Below you will find 8 films with (11-20) faces. Their work function and density of states near the Fermi level were computed with PBE in SIESTA. Before running these calculations, we relaxed all structures with PBEsol.

```
crystal         crystal structure                    film  work function (eV)  DOS within 0.2 eV of the Fermi level (states/eV per atom)
Al3Cu4(11-20)                R-3m                   6.7 Å               4.029                                                        0.3
SnPb(11-20)                  R-3m                  10.2 Å               3.494                                                        0.5
Nb3VN4(11-20)               P-6m2                   4.4 Å               3.522                                                        0.7
Ta2C(11-20)                  R-3m                   4.6 Å               3.379                                                        0.8
TiMnSb2(11-20)                  –  8 Å, Ti at the surface               3.806                                                        0.8
CoPdO2(11-20)                R-3m                   4.2 Å               4.534                                                        0.9
Ti2Sn(11-20)             P6_3/mmc                   7.0 Å               3.965                                                        1.3
BaLu2Zr(11-20)              P-6m2                   3.5 Å               1.614                                                        1.6
```

CoPdO2(11-20) comes out on top in work function, at 4.534 eV, while BaLu2Zr(11-20) sits at the bottom with 1.614 eV. We do not see any clear link between density of states near the Fermi level and work function for these crystals.